This table reports calculated elastic constant C44, formation energy and Young's modulus for 11 crystals that contain zinc. All values come from r2SCAN calculations performed in GPAW.

\begin{tabular}{lrrrr}
\hline
crystal & structure & C44 (GPa) & formation energy (eV/atom) & Young's modulus (GPa) \\
\hline
ZnS & rock salt & 63.47 & -0.686 & 134.37 \\
YZn & CsCl type & 50.17 & -0.409 & 97.38 \\
ZnIn2S4 & P-42m & 34.58 & -0.842 & 60.93 \\
Zn3HgSe4 & P-4m2 & 33.06 & -0.697 & 65.15 \\
Zn2Ge & antifluorite & 28.51 & 0.081 & 58.59 \\
ZnCd3Te4 & P-43m & 22.80 & -0.559 & 43.93 \\
ZnHgS2 & P6\_3mc & 20.37 & -0.589 & 60.95 \\
ZnCdSeS & P3m1 & 18.11 & -0.819 & 59.25 \\
ZnCdSe2 & P3m1 & 17.22 & -0.774 & 54.46 \\
ZnHgSeS & P3m1 & 16.91 & -0.564 & 55.19 \\
ZnCdHgS3 & P3m1 & 16.71 & -0.658 & 52.34 \\
\hline
\end{tabular}

With a Young's modulus of 134.37 GPa, ZnS stands at the top of the set. ZnCd3Te4 stands at the bottom, with 43.93 GPa. In the majority of cases, the crystals of higher Young's modulus are also those of higher elastic constant C44.

One departure from the trend concerns ZnHgSeS and ZnCd3Te4. With 55.19 GPa against 43.93 GPa, ZnHgSeS has the higher Young's modulus, but its elastic constant C44 (16.91 GPa) is lower than that of ZnCd3Te4 (22.80 GPa). The mean Young's modulus is 52.50 GPa for the 4 entries that contain cadmium and 76.08 GPa for all other entries.